## Survey of effective electron mass and minimum direct gap in crystals of space group Cm

We ran PBE calculations in VASP 6.6.1 for 14 crystals of space group Cm. The table gives the resulting effective electron mass and minimum direct gap for each of them.

```
crystal     electron mass (mₑ)  minimum direct gap (eV)
CsRbAu6S4                 0.37                    1.532
Lu2TaPO8                  1.32                    3.367
HfGe2SnO8                 0.34                    2.498
Y2Sc3AlN6                 0.24                    0.736
AlGa3Se6                  0.18                    0.700
Al6Ga2P7N                 0.19                    0.598
MgZn3Cd3O7                0.09                    0.336
Si7GeSn2                  0.26                    0.533
SiC11                     0.64                    2.474
Ga2B3As2N3                0.39                    0.911
GaB4P5                    0.31                    0.623
Si4SN4O                   0.79                    4.816
YSc2AlN4                  0.28                    1.337
BaZr2PbO6                 0.66                    3.789
```

The largest minimum direct gap belongs to Si4SN4O and the smallest minimum direct gap to MgZn3Cd3O7, with 4.816 eV and 0.336 eV respectively. As a rule, though not without exceptions, a crystal with a larger effective electron mass in this table also has a larger minimum direct gap. Compare Si7GeSn2 with AlGa3Se6: the effective electron mass is larger for Si7GeSn2 (0.26 mₑ against 0.18 mₑ), while the minimum direct gap is smaller (0.533 eV against 0.700 eV). Ga2B3As2N3 does not follow the tendency either. Its effective electron mass of 0.39 mₑ is larger than the 0.34 mₑ of HfGe2SnO8, while its minimum direct gap of 0.911 eV is smaller than that of HfGe2SnO8, which is 2.498 eV. For the 5 entries that contain oxygen, the mean minimum direct gap comes to 2.961 eV, while the remaining crystals average 1.049 eV.